**Table of maximum shift of a host atom, outward shift of the neighbours and gap between filled and empty levels for point defects in crystals that contain zirconium**

Here you will find 11 point defects in crystals that contain zirconium, each with its maximum shift of a host atom, outward shift of the neighbours and gap between filled and empty levels as calculated in VASP at the r2SCAN level.

```
crystal     crystal structure                                               defect  max. shift of a host atom (Å)  mean outward shift of neighbours (Å)  gap between filled and empty levels (eV)
SrZrN2                   R-3m                         Sr vacancy, cell of 51 atoms                           0.15                                  0.12                                       0.0
Zr3Sn3N8                 R-3m  N vacancy (next to 3 Sn and 1 Zr), cell of 27 atoms                           0.08                                 -0.03                                       0.0
ZrCoBi           half-Heusler                  Bi-on-Co antisite, cell of 24 atoms                           0.32                                  0.32                                       0.0
ZrPdSn           half-Heusler                         Sn vacancy, cell of 23 atoms                           0.03                                  0.03                                       0.0
ZrSi4GeN8                 I-4           N vacancy (next to 2 Si), cell of 27 atoms                           0.32                                 -0.03                                       0.6
Zr2HfTiO8                 I-4            O vacancy (3-fold site), cell of 23 atoms                           0.22                                 -0.03                                       0.7
ZrSnS4                     Pc                   S-on-Sn antisite, cell of 24 atoms                           0.32                                  0.01                                       0.9
ZrHf3O8                  Amm2           Hf vacancy (site 1 of 2), cell of 23 atoms                           0.29                                  0.03                                       1.0
ZrTi2GeO8                  Pm            O vacancy (site 7 of 8), cell of 23 atoms                           0.32                                 -0.11                                       1.0
ZrTi2Pb3O9                 Pm           Pb vacancy (6-fold site), cell of 29 atoms                           0.68                                  0.26                                       1.2
ZrSiO4                 I4_1/a                  Si-on-Zr antisite, cell of 24 atoms                           0.37                                 -0.05                                       3.8
```

The 5 crystals that contain oxygen have a mean gap between filled and empty levels of 1.5 eV, the others one of 0.2 eV. A larger maximum shift of a host atom tends to come with a larger gap between filled and empty levels in this table. The Bi-on-Co antisite in ZrCoBi does not fit this tendency. Its maximum shift of a host atom is larger than that of the O vacancy in Zr2HfTiO8 (0.32 Å against 0.22 Å), yet its gap between filled and empty levels is smaller (0.0 eV against 0.7 eV). The N vacancy in ZrSi4GeN8 and the Hf vacancy in ZrHf3O8 are a further exception. The N vacancy in ZrSi4GeN8 has the larger maximum shift of a host atom (0.32 Å against 0.29 Å), yet its gap between filled and empty levels is smaller (0.6 eV against 1.0 eV).